For 11 point defects in crystals that contain arsenic, the maximum shift of a host atom and outward shift of the neighbours were calculated in tblite at the GFN1-xTB level and are listed below.

| crystal | crystal structure | defect | max. shift of a host atom (Å) | mean outward shift of neighbours (Å) |
|---|---|---|---|---|
| AlGa2As3 | I-4m2 | Ga-on-Al antisite, cell of 54 atoms | 0.065 | 0.065 |
| Ga6SbAs5 | Cm | As vacancy (site 1 of 5), cell of 23 atoms | 0.685 | -0.275 |
| AlGa5As6 | R3 | Ga-on-Al antisite, cell of 48 atoms | 0.067 | 0.067 |
| AlGa2As2P | Pm | As-on-P antisite (next to 3 Al and 1 Ga), cell of 24 atoms | 0.052 | 0.044 |
| GaAs | NiAs type | As vacancy, cell of 35 atoms | 0.239 | 0.235 |
| AlGa4As5 | R3m | As vacancy (site 4 of 5), cell of 29 atoms | 0.698 | -0.250 |
| Ga5SbAs4 | Cm | As vacancy (site 4 of 4), cell of 29 atoms | 0.984 | -0.323 |
| GaAlAs2 | P3m1 | Al vacancy (site 3 of 3), cell of 35 atoms | 0.159 | -0.120 |
| In6As5P | Cm | As vacancy (site 2 of 5), cell of 35 atoms | 0.826 | -0.582 |
| In2AsP | R3m | P vacancy, +3% biaxial strain in the (0001) plane, cell of 27 atoms | 1.083 | -0.337 |
| Al2Ga4As3P3 | P1 | Ga-on-Al antisite (next to 1 As and 3 P), cell of 36 atoms | 0.068 | 0.062 |

- Maximum shift of a host atom and outward shift of the neighbours tend to move in opposite directions here, with some exceptions.
- Against the tendency, the As vacancy in GaAs shows a larger maximum shift of a host atom than the As-on-P antisite in AlGa2As2P (0.239 Å vs. 0.052 Å), while its outward shift of the neighbours is larger (0.235 Å vs. 0.044 Å).
- Averaged over the 6 crystals that contain aluminium, the maximum shift of a host atom is 0.185 Å, against 0.763 Å for the rest.